Computed lattice parameter a and Young's modulus of crystals of space group P31m that contain selenium

We calculated the lattice parameter a and Young's modulus of 13 crystals of space group P31m that contain selenium. The method was Stillinger-Weber, and the program was LAMMPS 22 Jul 2025. The results fill the table below.

| crystal | a (Å) | Young's modulus (GPa) |
|---|---|---|
| Hg6Te3SeS2 | 7.560 | 44 |
| Hg3SeS2 | 7.262 | 60 |
| Cd3Hg3Te2SeS3 | 7.462 | 60 |
| Zn3Hg3Te2Se3S | 7.307 | 63 |
| Cd6Te3SeS2 | 7.561 | 65 |
| Cd3Hg3TeSe2S3 | 7.382 | 67 |
| Cd5HgSe6 | 7.416 | 73 |
| Cd6Se5S | 7.366 | 82 |
| Cd12Te2SeS9 | 7.283 | 87 |
| Cd12TeSe2S9 | 7.250 | 91 |
| Zn6Te3SeS2 | 7.127 | 93 |
| Cd6SeS5 | 7.190 | 98 |
| ZnCd5SeS5 | 7.106 | 98 |

There is a clear trend. A higher Young's modulus tends to come with a smaller lattice parameter a. A few crystals may break it. The tendency does not hold for Cd5HgSe6 and Hg3SeS2. With 73 GPa against 60 GPa, Cd5HgSe6 has the higher Young's modulus, but with 7.416 Å against 7.262 Å, its lattice parameter a is larger. 6 crystals in the table contain mercury. Their mean Young's modulus is 61 GPa. For the rest, it is 88 GPa. The Young's modulus drops steadily in the series Zn6Te3SeS2 93 GPa, Cd6Te3SeS2 65 GPa, Hg6Te3SeS2 44 GPa. Each step replaces one element with the next one down the same group.